**Computed density, density of states near the Fermi level and mean nearest-neighbour distance for a set of crystals that contain carbon**

We calculate the density, density of states near the Fermi level and mean nearest-neighbour distance of 10 crystals that contain carbon with r2SCAN, using VASP, and collect the results in the table below. You do not need a calculation for the mean atomic mass, since the formula already gives it.

| crystal | mean atomic mass (u) | density (g/cm³) | DOS within 0.2 eV of the Fermi level (states/eV per atom) | mean nearest-neighbour distance (Å) |
|---|---|---|---|---|
| TiTaAlC (P-3m1) | 66.95 | 7.89 | 0.3 | 2.323 |
| MoC (P6_3/mmc) | 53.98 | 8.57 | 0.3 | 2.196 |
| Ti4CN3 (C2/m) | 30.69 | 5.27 | 0.4 | 2.119 |
| HfTa2WC4 (R3m) | 96.53 | 14.30 | 0.3 | 2.225 |
| Ti4AlAsC2 (P-6m2) | 39.67 | 4.84 | 0.5 | 2.289 |
| WBC (P-6m2) | 68.89 | 12.50 | 0.4 | 1.935 |
| VWCN (P2/m) | 65.20 | 11.41 | 0.3 | 2.109 |
| HfTi2C3 (I4/mmm) | 51.71 | 7.79 | 0.1 | 2.153 |
| Ta4NbC5 (R-3m) | 87.68 | 13.03 | 0.3 | 2.230 |
| ZrNb3Al2C2 (P3m1) | 55.99 | 6.14 | 0.4 | 2.371 |

HfTa2WC4 has the highest density in the table, 14.30 g/cm³, and Ti4AlAsC2 has the lowest, 4.84 g/cm³. You can see a tendency for the mean atomic mass to be higher where the density is higher. MoC does not fit this tendency: its density is higher than that of TiTaAlC (8.57 g/cm³ against 7.89 g/cm³), yet its mean atomic mass is lower, 53.98 u against 66.95 u. TiTaAlC carries the heavier atoms, yet MoC is the denser crystal. This follows from the space each atom takes: 14.089 Å³ in TiTaAlC against 10.454 Å³ in MoC. The 3 crystals that contain tungsten have a mean density of 12.74 g/cm³. The others average 7.65 g/cm³.